The table lists the minimum direct gap and density of 13 crystals of three elements, calculated with r2SCAN in VASP 6.6.1.

```
crystal      structure  minimum direct gap (eV)  density (g/cm³)
Al3Ga2P5           R3m                     2.41            3.056
Sc5BN6            P3m1                     2.19            3.341
Sc2Si2O7          C2/m                     5.12            3.368
Cs3AuTe       P6_3/mmc                     2.32            3.778
Ca4ZnO5         I4/mmm                     3.41            3.871
Al3Sb2As          P3m1                     0.83            4.054
Sc2GaN3          P-6m2                     1.18            4.391
Nb2MoO8           Cmm2                     2.04            4.418
Sr2NF             R-3m                     2.05            4.574
Cd5Se2S3            Cm                     1.25            5.061
ZnCu2O4       I4_1/amd                     0.72            5.574
Tl3Cu5O4            C2                     1.10            7.609
HfPtGe    half-Heusler                     1.59           12.876
```

A larger minimum direct gap mostly goes with a lower density in these crystals. The trend does not hold for HfPtGe relative to Al3Sb2As: minimum direct gap 1.59 eV against 0.83 eV, density 12.876 g/cm³ against 4.054 g/cm³. The crystal with the larger minimum direct gap thus has the higher density. Of the crystals listed, Sc2Si2O7 has the largest minimum direct gap (5.12 eV) and ZnCu2O4 the smallest (0.72 eV).